## A table of linear thermal expansion coefficient at 300 K, Poisson's ratio, Debye temperature and minimum optical phonon frequency for crystals that contain antimony

We worked through 7 crystals that contain antimony in VASP 6.6.1, computing the linear thermal expansion coefficient at 300 K, Poisson's ratio, Debye temperature and minimum optical phonon frequency of each with PBEsol, and the results went into the table below.

```
crystal,structure,linear thermal expansion at 300 K (×10⁻⁶/K),Poisson's ratio,elastic Debye temperature (K),min. optical phonon at Γ (cm⁻¹)
SrAuSb,P6_3/mmc,14.6,0.26,213.25,23
Ga4Sb3As,P-43m,6.3,0.25,268.40,55
KSnSb,P6_3mc,18.8,0.26,176.81,29
K2AuSb,Cmcm,33.7,0.30,137.25,32
In3BSb4,P-43m,5.7,0.30,216.22,36
ScPtSb,half-Heusler,8.6,0.30,299.92,158
CaSb2O6,P-31m,7.1,0.28,447.19,137
```

When we lined up Debye temperature against minimum optical phonon frequency, the crystals with a higher Debye temperature mostly had a higher minimum optical phonon frequency too, though not in every case. One exception was SrAuSb against K2AuSb. SrAuSb had the higher Debye temperature (213.25 K against 137.25 K), yet its minimum optical phonon frequency was lower, 23 cm⁻¹ against 32 cm⁻¹. The highest minimum optical phonon frequency in the table belonged to ScPtSb (158 cm⁻¹), and the lowest minimum optical phonon frequency belonged to SrAuSb (23 cm⁻¹).